Below you will find 16 crystals that contain phosphorus with their volume per atom and density, all of them computed with PBEsol in VASP 6.6.1.

<table>
<tr><th>crystal</th><th>volume per atom (Å³)</th><th>density (g/cm³)</th></tr>
<tr><td>Mg3AsP (P-42m)</td><td>22.4</td><td>2.7</td></tr>
<tr><td>Si5GeP8 (Pm)</td><td>19.9</td><td>2.8</td></tr>
<tr><td>Ti2P4S (P-6m2)</td><td>21.1</td><td>2.8</td></tr>
<tr><td>Al5As2P3 (R3m)</td><td>21.4</td><td>2.9</td></tr>
<tr><td>LiFePO4 (I-4)</td><td>11.9</td><td>3.1</td></tr>
<tr><td>AlGa2P2N (P3m1)</td><td>17.2</td><td>3.9</td></tr>
<tr><td>AlSbP2Br2 (P2/m)</td><td>23.3</td><td>4.4</td></tr>
<tr><td>AlGa2InAs3P (Pm)</td><td>23.3</td><td>4.8</td></tr>
<tr><td>Al2In2PN3 (Pm)</td><td>14.9</td><td>5.0</td></tr>
<tr><td>Ca3Ag3AsP2 (P-62m)</td><td>19.7</td><td>5.5</td></tr>
<tr><td>Ga3In3Sb5P (P31m)</td><td>29.9</td><td>5.5</td></tr>
<tr><td>B4BiAsP2 (Pmm2)</td><td>13.9</td><td>5.8</td></tr>
<tr><td>ZrNiP2 (P4/nmm)</td><td>14.1</td><td>6.2</td></tr>
<tr><td>CdPbAsP (P-4)</td><td>28.0</td><td>6.3</td></tr>
<tr><td>Tl2Pt4P3I3 (P3m1)</td><td>22.9</td><td>10.0</td></tr>
<tr><td>Ta2NbPC2 (Pm)</td><td>13.6</td><td>10.3</td></tr>
</table>

The lowest density belongs to Mg3AsP, at 2.7 g/cm³. The highest belongs to Ta2NbPC2, at 10.3 g/cm³. In this table, the density and the volume per atom are not related in any clear way. The relation behind all of this is simple. The density equals the mean atomic mass over the volume per atom, and with u and Å³ as units the factor 1.6605 turns it into g/cm³. Although ZrNiP2 and CdPbAsP are close in density (6.2 g/cm³ against 6.3 g/cm³), their volumes per atom are well apart, at 14.1 Å³ and 28.0 Å³.